# Computed band gaps of crystals that contain aluminium

The data cover 8 crystals that contain aluminium. Their band gaps were computed in Quantum ESPRESSO 7.5 at the rVV10 level. Before these calculations, all structures were relaxed with PBEsol. The mean atomic mass was taken from the formula, not from the calculations. Whether all of these crystals can be produced is not settled by these calculations. Some are known only as computed structures.

| crystal | structure | band gap (eV) | mean atomic mass (u) |
|---|---|---|---|
| Al2Ga2AsPN2 | Pm | 0.000 | 40.9 |
| Al4AsPN2 | Pm | 0.000 | 30.2 |
| AlAs | rock salt | 0.000 | 51.0 |
| AlGa2Sb3 | P3m1 | 0.191 | 88.6 |
| AlCuAs2P2 | C2 | 0.871 | 50.4 |
| Al5As2P3 | I-4m2 | 1.481 | 37.8 |
| Al2InP3 | I-4m2 | 1.603 | 43.6 |
| LaAlO3 | Imma | 3.845 | 42.8 |

The mean band gap is 0.470 eV for the 5 crystals that contain arsenic. It is 1.880 eV for the remaining crystals. These data show no clear dependence of the mean atomic mass on the band gap.